This table covers 11 sheets that contain tantalum. For each crystal it gives the mean nearest-neighbour distance, energy above the bulk, work function and density of states near the Fermi level. The values come from calculations with PBE+D3(BJ), run in VASP.

```
crystal            form  mean nearest-neighbour distance (Å)  energy above the bulk (J/m²)  work function (eV)  DOS within 0.2 eV of the Fermi level (states/eV per atom)
TaIN       single layer                                 2.36                           0.7               3.453                                                      0.579
TaWSe4     single layer                                 2.56                           0.6               5.263                                                      0.566
Ta2SiS2    single layer                                 2.50                           0.6               5.024                                                      0.348
TiTaTe2S2      2 layers                                 2.55                           0.6               4.681                                                      0.580
TiTaSe2S2  single layer                                 2.48                           0.6               5.045                                                      0.460
TaNbPdS6       2 layers                                 2.40                           0.5               5.571                                                      0.156
TaSnTe4        2 layers                                 2.81                           0.5               4.942                                                      0.325
Hf3TaSe8       2 layers                                 2.64                           0.5               5.004                                                      0.290
Ta2NiSe5   single layer                                 2.47                           0.5               4.913                                                      0.211
TaBiSe4        2 layers                                 2.63                           0.4               5.465                                                      0.265
TaSn3Se8       2 layers                                 2.66                           0.4               5.264                                                      0.166
```

Crystals with a higher energy above the bulk mostly have a higher density of states near the Fermi level as well. TaNbPdS6 and TaBiSe4 go against this tendency. The energy above the bulk of TaNbPdS6 is higher, at 0.5 J/m² against 0.4 J/m². Yet its density of states near the Fermi level is lower, at 0.156 states/eV per atom against 0.265 states/eV per atom. Among these crystals, the density of states near the Fermi level is highest for TiTaTe2S2 (0.580 states/eV per atom). It is lowest for TaNbPdS6 (0.156 states/eV per atom).